The table lists the mean nearest-neighbour distance and surface energy of 13 films with (110) faces, calculated with MACE-MPA-0 in MACE.

| crystal | crystal structure | film | mean nearest-neighbour distance (Å) | surface energy (J/m²) |
|---|---|---|---|---|
| WMoSi4(110) | C2/m | 8.9 Å | 2.55 | 2.3 |
| SiO2(110) | C222_1 | 13.1 Å | 1.59 | 1.7 |
| AlCo(110) | CsCl type | 8.1 Å | 2.43 | 2.1 |
| ZrRu(110) | CsCl type | 13.7 Å | 2.79 | 1.9 |
| Cu2P2O7(110) | C2/m | 5.2 Å | 1.61 | 0.3 |
| TaVWSi6(110) | I4mm | 9.0 Å | 2.53 | 1.7 |
| TaMn2Al(110) | Heusler | 8.4 Å | 2.55 | 2.4 |
| Cs2PbCl6(110) | Fm-3m | 3.8 Å | 2.81 | 0.1 |
| TiAl(110) | Pmmm | 4.7 Å | 2.74 | 1.3 |
| HfN(110) | rock salt | 19.3 Å | 2.23 | 2.4 |
| HfSiO4(110) | F-43m | 8.7 Å | 1.68 | 1.4 |
| CoRuSi2(110) | P4/mmm | 8.1 Å | 2.39 | 1.4 |
| Sc3AuRu2(110) | P4/mmm | 9.2 Å | 2.72 | 1.5 |

Across these crystals, the surface energy does not follow the mean nearest-neighbour distance in any clear way. Compare SiO2(110) and Cu2P2O7(110): similar mean nearest-neighbour distances (1.59 Å, 1.61 Å), clearly different surface energies (1.7 J/m², 0.3 J/m²).